This page collects 16 crystals that contain fluorine together with their mean nearest-neighbour distance and density, which we calculated with SevenNet-0 using SevenNet. Not every crystal here is necessarily one that can be made. Calculations of this kind do not settle that question, and some entries exist only on paper.

| crystal | structure | mean nearest-neighbour distance (Å) | density (g/cm³) |
|---|---|---|---|
| KBe2BO3F2 | R32 | 1.610 | 2.31 |
| FeSO4F | C2/c | 1.621 | 3.25 |
| Al4N3F3 | C2 | 1.894 | 3.52 |
| NaBiF6 | Fm-3m | 2.073 | 3.57 |
| NaLiBi2F12 | R-3m | 2.058 | 3.76 |
| Y4P3F3 | P2/m | 2.350 | 3.77 |
| Mn3ZnF8 | P2/m | 2.117 | 3.95 |
| RbZnCO3F | P-6m2 | 1.745 | 3.95 |
| Li2Cu3F6 | C2/m | 1.886 | 3.96 |
| InAsOF5 | C2/m | 1.884 | 4.25 |
| BaMgF4 | R-3m | 2.244 | 4.30 |
| Li2Ag3F6 | C2/m | 2.016 | 5.25 |
| CsCuF2 | R-3m | 2.497 | 5.48 |
| BaSrPb2HF7 | Amm2 | 2.488 | 5.91 |
| Ba3In2O5F2 | I4/mmm | 2.398 | 6.00 |
| Tl3BiF6 | Fm-3m | 2.544 | 6.56 |

Tl3BiF6 shows the highest density in this set, 6.56 g/cm³, and KBe2BO3F2 the lowest, 2.31 g/cm³. Sorting the table by mean nearest-neighbour distance shows the density mostly rising with it, so crystals with a larger mean nearest-neighbour distance usually have a higher density. The tendency does not hold for NaBiF6 and InAsOF5. Although the mean nearest-neighbour distance of NaBiF6 is larger (2.073 Å against 1.884 Å), its density is lower than that of InAsOF5 (3.57 g/cm³ against 4.25 g/cm³). If we separate out the 3 crystals that contain barium, their mean density is 5.40 g/cm³, against 4.12 g/cm³ for the remainder of the table.